Table of volume per atom and density: crystals of space group P-3m1

Values: volume per atom and density of 11 crystals of space group P-3m1, obtained from PBE calculations run in VASP. Unlike the other columns, the mean atomic mass is fixed by the formula.

```
crystal    volume per atom (Å³)  density (g/cm³)  mean atomic mass (u)
Ba3Bi2                    47.95              5.7                   166
Rh2Ir                     14.22             15.5                   133
Mo                        16.11              9.9                    96
Ti3Sb2Se3                 23.16              5.6                    78
TiW2C3                    10.37             12.1                    75
Nb2PdS2                   18.69              6.3                    71
Si3Sb2                    23.47              4.6                    66
Ag2Cl3                    24.39              4.4                    64
Mg2Br3                    29.24              3.3                    58
MgCd5O6                   13.02              7.3                    57
Mg7Se                     24.12              2.1                    31
```

- In most pairs of crystals, the one with the higher density has the smaller volume per atom.
- Compare Ba3Bi2 and Mg7Se: the density is 5.7 g/cm³ against 2.1 g/cm³, so higher for Ba3Bi2, but the volume per atom of Ba3Bi2, 47.95 Å³, is larger than the 24.12 Å³ of Mg7Se.
- Ba3Bi2 takes up more room per atom than Mg7Se, yet is denser. The reason is its mean atomic mass, 166 u against 31 u.
- For the 3 crystals that contain magnesium, the density averages 4.2 g/cm³. For the others it averages 8.0 g/cm³.